We calculated the densities of states near the Fermi level of 10 crystals that contain titanium with LAK, using VASP, and collected the results in the table. Before these calculations, the structures had been relaxed with a different method, LDA. Mean atomic masses were taken from the formulas, not from the calculations.

\begin{tabular}{lrrr}
\hline
crystal & structure & mean atomic mass (u) & DOS within 0.2 eV of the Fermi level (states/eV per atom) \\
\hline
Ti2GeSnC2 & P3m1 & 51.8 & 0.35 \\
LaTiSi & I4\_1md & 71.6 & 1.23 \\
ZrTiSiGe & Pmm2 & 60.0 & 0.36 \\
Hf2TiAlC4 & Pmmm & 60.0 & 0.32 \\
HfTiTaN3 & P3m1 & 74.9 & 0.35 \\
Ti4NbN5 & R-3m & 35.4 & 0.37 \\
ZrTiW2Si4 & Pmm2 & 77.4 & 0.38 \\
Ti4Si3Ge & Cmmm & 43.5 & 0.47 \\
ZrTiMo2Si4 & Pmm2 & 55.4 & 0.44 \\
Ti4Ge3C & P-43m & 52.7 & 0.75 \\
\hline
\end{tabular}

Knowing the density of states near the Fermi level of a crystal here tells you little about its mean atomic mass. Start with the extremes: the density of states near the Fermi level is highest for LaTiSi, at 1.23 states/eV per atom, and lowest for Hf2TiAlC4, at 0.32 states/eV per atom.